## Calculated distance to the site's neighbours and change in volume per atom for point defects in crystals that contain lead

This entry lists 18 point defects in crystals that contain lead together with their distance to the site's neighbours and change in volume per atom, which I obtained from SevenNet-0 calculations in SevenNet 0.13.0.

```
crystal,crystal structure,defect,mean distance to neighbours (Å),change in volume (%)
Pb2BrClF2,P4mm,"O-doped, cell of 24 atoms",2.890,3.07
Si2PbC3,Imm2,"Ga-doped, cell of 30 atoms",2.050,1.37
Ca3PbO,Pm-3m,"N-doped, cell of 35 atoms",2.427,0.88
Al2PbO4,Ama2,"Ga-doped, cell of 42 atoms",1.856,0.63
Pb4Te2SeS,Fmmm,12.5% Cl,3.297,0.62
Sn3PbTe4,Cmmm,"Bi-doped, cell of 32 atoms",3.181,0.49
PbF2,R-3m,"O-doped, −3% biaxial strain in the (111) plane, cell of 24 atoms",2.785,0.33
Pb3TeSe2,P-3m1,"Bi-doped, −1.5% biaxial strain in the (0001) plane, cell of 24 atoms",3.217,0.29
Mg3PbTe2Se2,R3m,"Ag-doped, cell of 32 atoms",2.928,0.16
PbTiO3,Cmm2,"N-doped, +1% biaxial strain in the (110) plane, cell of 30 atoms",1.974,0.11
Pb3SeS2,P-1,"P-doped, cell of 36 atoms",2.960,-0.39
LiPb2BiO6,R3,"Zr-doped, cell of 30 atoms",2.136,-0.46
EuPb3Te4,Pm-3m,12.5% Sb,3.262,-0.62
Pb6Se5S,P2/m,8.33% In,2.928,-1.20
PbClF,P4/nmm,"12.5% In, −1.5% biaxial strain in the (001) plane",2.319,-1.22
Ca6Pb2SeN,Fm-3m,"Cl-doped, cell of 40 atoms",2.793,-1.23
Li4GaAu2Pb,R3m,"In-doped, cell of 32 atoms",3.011,-1.34
PbTe,rock salt,"Ag-doped, cell of 32 atoms",3.179,-1.72
```

The largest distance to the site's neighbours here belongs to Pb4Te2SeS with 12.5% Cl, at 3.297 Å. At the other end is Ga-doped Al2PbO4, with 1.856 Å. The change in volume per atom and the distance to the site's neighbours appear unrelated here.

Pb6Se5S with 8.33% In and PbClF with 12.5% In have nearly the same change in volume per atom (−1.20 % and −1.22 %), but clearly different values of distance to the site's neighbours: 2.928 Å and 2.319 Å. Averaged over the 4 crystals that contain oxygen, the distance to the site's neighbours is 2.098 Å. For the rest it is 2.914 Å.